### Lattice parameter a, density and formation energy of crystals of space group R3m that contain phosphorus

The table lists lattice parameter a, density and formation energy for 6 crystals of space group R3m that contain phosphorus. All values were calculated with PW91 in SIESTA 5.4.2. Slightly large volumes and slightly low densities are usual for PW91.

| crystal | a (Å) | density (g/cm³) | formation energy (eV/atom) |
|---|---|---|---|
| In7Sb4P3 | 4.51 | 5.062 | -0.131 |
| GaInSbP | 4.33 | 4.902 | -0.214 |
| Ga7Sb4P3 | 4.21 | 4.798 | -0.203 |
| BaHfPCl | 4.04 | 6.229 | -1.313 |
| BaZrPCl | 4.04 | 4.753 | -1.428 |
| BaTiPCl | 3.95 | 4.293 | -1.287 |

Crystals with a larger lattice parameter a tend to have a higher formation energy. BaZrPCl and BaTiPCl go against this. BaZrPCl has the larger lattice parameter a (4.04 Å against 3.95 Å) but the lower formation energy (-1.428 eV/atom against -1.287 eV/atom). The lattice parameter a of In7Sb4P3 is the largest here, at 4.51 Å. That of BaTiPCl is the smallest, at 3.95 Å.